All entries in the table below, the elastic constant C44, elastic constant C11 and Poisson's ratio of 11 crystals that contain magnesium, are results of calculations with r2SCAN+rVV10 performed in the unnamed code.

| crystal | structure | C44 (GPa) | C11 (GPa) | Poisson's ratio |
|---|---|---|---|---|
| LuMg3 | Cu3Au type | 46 | 44.9 | 0.353 |
| Mg3Sc | Cu3Au type | 49 | 46.3 | 0.354 |
| Mg3Cd | Cu3Au type | 27 | 58.1 | 0.323 |
| Mg3Al | Cu3Au type | 32 | 77.8 | 0.260 |
| MgSiP2 | I-42d | 56 | 130.7 | 0.301 |
| MgH2O2 | P-3m1 | 32 | 177.1 | 0.200 |
| MgPbO3 | R3c | 75 | 256.8 | 0.272 |
| MgBe3O4 | I-42m | 154 | 301.2 | 0.269 |
| MgCoO3 | R-3 | 93 | 351.7 | 0.288 |
| MgGeO3 | R-3 | 95 | 388.0 | 0.260 |
| MgHfAl2O6 | P4/mmm | 113 | 441.6 | 0.253 |

In this set, no crystal exceeds MgBe3O4 in elastic constant C44 (154 GPa), and none falls below Mg3Cd (27 GPa). On the whole, the elastic constant C11 is higher in crystals whose elastic constant C44 is higher, although not in every case. One exception is Mg3Sc: its elastic constant C44 of 49 GPa is higher than that of MgH2O2 (32 GPa), but its elastic constant C11, 46.3 GPa, is lower than the 177.1 GPa of MgH2O2. A useful split is between the 6 crystals that contain oxygen and the others. The mean elastic constant C44 is 94 GPa for the former and 42 GPa for the latter.